The calculated mean nearest-neighbour distance and surface energy of a set of films with (100) faces

What follows is a set of 10 films with (100) faces, with the mean nearest-neighbour distance and surface energy of each worked out by calculation with MACE-MPA-0 in MACE.

| crystal | crystal structure | film | mean nearest-neighbour distance (Å) | surface energy (J/m²) |
|---|---|---|---|---|
| LaZn2InAs(100) | P4/nmm | 4.7 Å | 2.78 | 0.5 |
| Na3BiO4(100) | I-42m | 10.5 Å | 2.13 | 0.6 |
| SnO2(100) | I4/m | 16.0 Å | 2.07 | 0.8 |
| Al5Co2(100) | C2/m | 4.2 Å | 2.56 | 1.6 |
| PdSe2(100) | Pa-3 | 6.2 Å | 2.45 | 0.2 |
| FeSe2(100) | Pnnm | 11.8 Å | 2.30 | 1.2 |
| TaWSi2Ge2(100) | C2/m | 12.3 Å | 2.62 | 1.5 |
| NbV(100) | Cmmm | 8.0 Å | 2.62 | 2.3 |
| GaBP2(100) | P-4m2 | 8.8 Å | 2.10 | 0.7 |
| LaNiBP(100) | P4/nmm | 10.1 Å | 2.18 | 1.0 |

The mean nearest-neighbour distance and the surface energy show no clear relation to each other here.